Consider the following 8 crystals of space group R3m. Their density, minimum direct gap and mean nearest-neighbour distance were calculated using VASP 6.6.1 at the LAK level, and the results are given in the table. The mean atomic mass listed here is fixed by the formula and is not part of the computed data.

| crystal | density (g/cm³) | minimum direct gap (eV) | mean nearest-neighbour distance (Å) | mean atomic mass (u) |
|---|---|---|---|---|
| CsBrO3 | 4.38 | 4.50 | 1.98 | 52.2 |
| InAlN2 | 5.32 | 1.49 | 1.96 | 42.5 |
| ZnHgSeS | 6.15 | 0.36 | 2.50 | 94.3 |
| RbSe3Br | 3.57 | 1.54 | 2.74 | 80.5 |
| AlIn6As7 | 5.07 | 0.47 | 2.64 | 88.6 |
| In4As3P | 5.10 | 0.44 | 2.65 | 89.4 |
| ScInO3 | 5.21 | 2.87 | 2.11 | 41.6 |
| AlBN2 | 3.29 | 5.09 | 1.65 | 16.5 |

The density is highest for ZnHgSeS (6.15 g/cm³) and lowest for AlBN2 (3.29 g/cm³). As a general tendency, where the minimum direct gap is larger, the density is lower. Compare InAlN2 with In4As3P: InAlN2 has the larger minimum direct gap, 1.49 eV as against 0.44 eV, and yet its density (5.32 g/cm³) is higher than that of In4As3P (5.10 g/cm³). Of the crystals listed, 4 contain indium. Their mean density is 5.17 g/cm³, against 4.35 g/cm³ for the others.